Calculated formation energy, mean nearest-neighbour distance, effective hole mass and maximum atomic spin moment of crystals that contain phosphorus

This table holds the formation energy, mean nearest-neighbour distance, effective hole mass and maximum atomic spin moment that I calculated for 6 crystals that contain phosphorus. The calculations were done with rev-vdW-DF2 in VASP 6.6.1.

```
crystal	formation energy (eV/atom)	mean nearest-neighbour distance (Å)	hole mass (mₑ)	max. spin moment of an atom (μB)
MnSnP2S6 (C2)	-0.4358	2.191	1.0	4.201
MnGeP2Se6 (C2)	-0.1721	2.337	0.7	4.163
CrAgP2Se6 (C2)	-0.2015	2.327	0.6	2.848
CrCuP2S6 (C2)	-0.4401	2.132	1.0	2.797
NiPO3 (C2/m)	-1.4216	1.673	3.1	1.517
NiPS3 (C2/m)	-0.3512	2.124	0.8	1.037
```

The largest value of effective hole mass in this set, 3.1 mₑ, is that of NiPO3. The smallest, 0.6 mₑ, is that of CrAgP2Se6. Crystals with a larger effective hole mass mostly have a lower formation energy. MnGeP2Se6 and CrAgP2Se6 are an exception. MnGeP2Se6 has the larger effective hole mass (0.7 mₑ against 0.6 mₑ). Yet its formation energy is higher, at -0.1721 eV/atom against -0.2015 eV/atom.